The table below lists the maximum gap near the Fermi level, change in volume per atom and distance to the site's neighbours of 6 point defects in crystals that contain sulfur, which I calculated with r2SCAN in VASP.

```
crystal      crystal structure                      defect  max. gap near the Fermi level (eV)  change in volume (%)  mean distance to neighbours (Å)
CuCSN                      R3m  Te-doped, cell of 32 atoms                                2.24                  4.28                            2.023
Al2CdSO3                  R-3m  In-doped, cell of 28 atoms                                1.48                  0.70                            2.232
MgZn2CdS4                 P3m1                       25% P                                1.00                 -0.64                            2.492
Cd4TeS3                  P-43m   P-doped, cell of 32 atoms                                0.93                 -0.10                            2.517
Zn4Cd2Te3S3                 Cm  Hg-doped, cell of 36 atoms                                0.95                  0.08                            2.672
HgS                zinc blende                    6.25% Pb                                0.44                  1.85                            2.811
```

I get the largest distance to the site's neighbours for HgS with 6.25% Pb, at 2.811 Å, and the smallest distance to the site's neighbours for Te-doped CuCSN, at 2.023 Å. Sorting by maximum gap near the Fermi level roughly reverses the order by distance to the site's neighbours, since larger maximum gaps near the Fermi level tend to come with smaller distances to the site's neighbours. I note Hg-doped Zn4Cd2Te3S3 against P-doped Cd4TeS3 as an exception: the maximum gap near the Fermi level is 0.95 eV vs. 0.93 eV, so the maximum gap near the Fermi level of Hg-doped Zn4Cd2Te3S3 is larger, while its distance to the site's neighbours, 2.672 Å, is larger than the 2.517 Å I get for P-doped Cd4TeS3.